Below are 15 crystals of space group Cmmm. For each, the formation energy, maximum atomic spin moment, density of states near the Fermi level and degree of spin polarisation near the Fermi level were calculated. The calculations used PBE in VASP.

```
crystal,formation energy (eV/atom),max. spin moment of an atom (μB),DOS within 0.2 eV of the Fermi level (states/eV per atom),degree of spin polarisation (%)
GdGa2Cu,-0.507,6.8,0.6,7.75
Fe7Ni,0.005,2.5,1.0,13.40
MnNiH4,0.079,3.2,0.2,16.03
MnFe3Co2,0.016,2.6,0.8,24.75
Fe4Ni3Pt,-0.108,2.7,0.6,47.46
TaCrS2O2,-1.452,2.7,0.4,54.91
TaCrSe4,-0.490,2.7,0.4,55.85
CoCu2Ag,0.258,1.6,0.9,66.81
CoCu2Pt,0.058,1.8,1.1,70.55
SrCo2O3,-1.421,1.5,0.9,70.81
Co3Cu,0.119,1.7,1.2,72.93
TaVSe4,-0.581,1.7,0.7,73.86
VTeO,-1.170,1.8,0.7,75.94
CoNiPd2,0.054,2.0,1.4,77.04
MgFeF4,-2.720,3.7,0.6,100.00
```

The maximum atomic spin moment is largest for GdGa2Cu and smallest for SrCo2O3. The values are 6.8 μB and 1.5 μB. The maximum atomic spin moment tends to fall as the density of states near the Fermi level rises. It is mostly smaller where the density of states near the Fermi level is higher. Fe7Ni is an exception. Its density of states near the Fermi level is higher than that of TaVSe4, 1.0 states/eV per atom against 0.7 states/eV per atom. Yet its maximum atomic spin moment is larger, 2.5 μB against 1.7 μB. The tendency fails for CoNiPd2 and CoCu2Ag too. With 1.4 states/eV per atom against 0.9 states/eV per atom, CoNiPd2 has the higher density of states near the Fermi level. Its maximum atomic spin moment, 2.0 μB, is larger than the 1.6 μB found for CoCu2Ag. The mean maximum atomic spin moment is 1.9 μB for the 6 crystals that contain cobalt. It is 3.1 μB for the remaining ones.